The table gives volume per atom and density for 13 crystals that contain fluorine, calculated with PBE in VASP. As a rule, PBE overestimates volumes slightly and hence underestimates densities.

| crystal | volume per atom (Å³) | density (g/cm³) |
|---|---|---|
| TaNb3F2 (R-3m) | 20.8 | 6.6 |
| ZnAuF3 (P4/mmm) | 18.3 | 5.8 |
| SbAsF2 (P-4m2) | 18.0 | 5.4 |
| MnF2 (P4mm) | 13.7 | 3.7 |
| BF (P4/mmm) | 8.1 | 3.0 |
| Si3F4 (P6/mmm) | 13.4 | 2.8 |
| ZrF (rock salt) | 14.9 | 6.2 |
| LiF2 (P3m1) | 12.1 | 2.1 |
| La2TiF (P4/mmm) | 23.6 | 6.1 |
| La3Si2F (P4/mmm) | 29.1 | 4.7 |
| Y2HfF (P4/mmm) | 26.5 | 5.9 |
| SiF2 (Pnnm) | 14.7 | 2.5 |
| BeRuF6 (Fm-3m) | 12.6 | 3.7 |

- The density and the volume per atom broadly rise together in this table.
- ZrF goes against this. Its density is higher than that of La3Si2F (6.2 g/cm³ against 4.7 g/cm³), yet its volume per atom is smaller (14.9 Å³ against 29.1 Å³).
- To get the density, divide the mean atomic mass by the volume per atom. If these are in u and Å³, a factor of 1.6605 converts the result to g/cm³.
- The volume per atom ranges from 8.1 Å³ for BF to 29.1 Å³ for La3Si2F.